Change in volume per atom and maximum gap near the Fermi level for hafnium-doped crystals

The table below lists the change in volume per atom and maximum gap near the Fermi level of 8 hafnium-doped crystals. All values were calculated with r2SCAN in VASP 6.6.1.

| crystal | crystal structure | defect | change in volume (%) | max. gap near the Fermi level (eV) |
|---|---|---|---|---|
| GaN | wurtzite | Hf-doped, cell of 36 atoms | 2.9 | 2.31 |
| LiTaO3 | R3c | Hf-doped, cell of 40 atoms | 2.7 | 3.72 |
| SrTiO3 | cubic perovskite | Hf-doped, cell of 35 atoms | 2.2 | 2.43 |
| WO3 | P4/nmm | Hf-doped, cell of 32 atoms | 2.2 | 1.49 |
| ScIn3N4 | Pm | Hf-doped, cell of 32 atoms | 0.8 | 0.95 |
| InCuSe2 | I-42d | Hf-doped, cell of 32 atoms | 0.5 | 0.26 |
| InSb | zinc blende | Hf-doped, cell of 32 atoms | 0.2 | 0.36 |
| Sc5In2N7 | C2/m | Hf-doped, cell of 28 atoms | 0.1 | 1.27 |

The largest maximum gap near the Fermi level belongs to Hf-doped LiTaO3 (3.72 eV), and the smallest to Hf-doped InCuSe2 (0.26 eV). Crystals with a larger maximum gap near the Fermi level mostly have a larger change in volume per atom as well. Here is one case that does not fit: the maximum gap near the Fermi level is 1.27 eV for Hf-doped Sc5In2N7 and 0.26 eV for Hf-doped InCuSe2, while the change in volume per atom is 0.1 % for Hf-doped Sc5In2N7 and 0.5 % for Hf-doped InCuSe2, so Hf-doped Sc5In2N7 has the smaller change in volume per atom of the two. If you take only the 4 crystals that contain indium, their maximum gap near the Fermi level averages 0.71 eV, compared with 2.49 eV for the rest.